For 8 crystals that contain selenium, the formation energy, volume per atom and density were calculated with SevenNet-0, using SevenNet, and are collected in the table that follows. The mean atomic mass is given for reference. It is determined by the formula rather than by the calculations.

```
crystal	structure	formation energy (eV/atom)	volume per atom (Å³)	density (g/cm³)	mean atomic mass (u)
Ge8Te3Se3S2	Pmm2	-0.152	25.2	5.21	79.1
MgCd4HgSe6	Cm	-0.658	29.6	5.36	95.7
Cu2ZnSnSe4	I-4	-0.407	23.9	5.44	78.4
Zn3Cd3SeS5	Pmm2	-0.477	19.3	5.54	64.4
Sn5Se3S2	R-3m	-0.426	26.7	5.57	89.5
Cu2HgSnSe4	I-42m	-0.288	25.5	6.20	95.3
Zr3HfSe8	P-42m	-1.177	23.8	6.30	90.3
TaInSe2S2	P2_1/c	-0.522	22.4	6.41	86.3
```

- The volume per atom ranges from 19.3 Å³ for Zn3Cd3SeS5 to 29.6 Å³ for MgCd4HgSe6.
- A general tendency may be observed here: the larger the volume per atom, the higher, as a rule, the mean atomic mass.
- The tendency does not hold in every case. Compare Ge8Te3Se3S2 and Zr3HfSe8: the former has the larger volume per atom (25.2 Å³ against 23.8 Å³), but its mean atomic mass is lower (79.1 u against 90.3 u).
- For Ge8Te3Se3S2 and Cu2HgSnSe4, the volumes per atom are nearly equal (25.2 Å³, 25.5 Å³), whereas the mean atomic masses, 79.1 u and 95.3 u, differ markedly.